**Crystals of three elements: calculated band gap and elastic constant C44**

I ran PBE+D3(BJ) calculations in VASP for 12 crystals of three elements, and the table gives the band gap and elastic constant C44 that came out of them.

```
crystal          band gap (eV)  C44 (GPa)
ZrWS4 (P-6m2)              0.0       9.25
HfTeS (R3m)                0.0       6.89
Fe2PBr (P4mm)              0.0      16.72
HfSiSe (P4/nmm)            0.0      99.97
PtIrO4 (P-3m1)             0.0      14.67
CdSiN2 (R3m)               0.0      48.14
ZrSnSe4 (P-3m1)            0.2      10.81
Zr3SeS5 (P3m1)             0.3      12.95
ScSbSe3 (R3m)              0.7      22.25
Bi2S2O (P4/nmm)            0.9      17.81
Ga3P3H2 (R3m)              1.4      28.93
MgSnO2 (I4mm)              1.9      13.11
```

As far as this table goes, the elastic constant C44 does not follow the band gap in any recognisable way. The elastic constant C44 ranges from 6.89 GPa for HfTeS to 99.97 GPa for HfSiSe.